## Computed band gaps for crystals of two elements

Calculations with r2SCAN+rVV10 in VASP 6.6.1 provided the band gaps of 7 crystals of two elements, which are listed in the table below. All calculations start from structures relaxed beforehand with r2SCAN. The column with the mean atomic mass is derived from the formula and not from any calculation.

| crystal | band gap (eV) | mean atomic mass (u) |
|---|---|---|
| InSn3 (Fm-3m) | 0.00 | 117.7 |
| WN (wurtzite) | 0.00 | 98.9 |
| LaCu (Pnma) | 0.00 | 101.2 |
| Si5Ge3 (Amm2) | 0.50 | 44.8 |
| AlN (wurtzite) | 4.88 | 20.5 |
| BN (wurtzite) | 5.67 | 12.4 |
| SiO2 (I-42d) | 6.42 | 20.0 |

For most pairs of crystals, the one with the larger band gap has the lower mean atomic mass. SiO2 and BN run against this tendency. SiO2 has the larger band gap of the two (6.42 eV and 5.67 eV), while its mean atomic mass is higher (20.0 u and 12.4 u).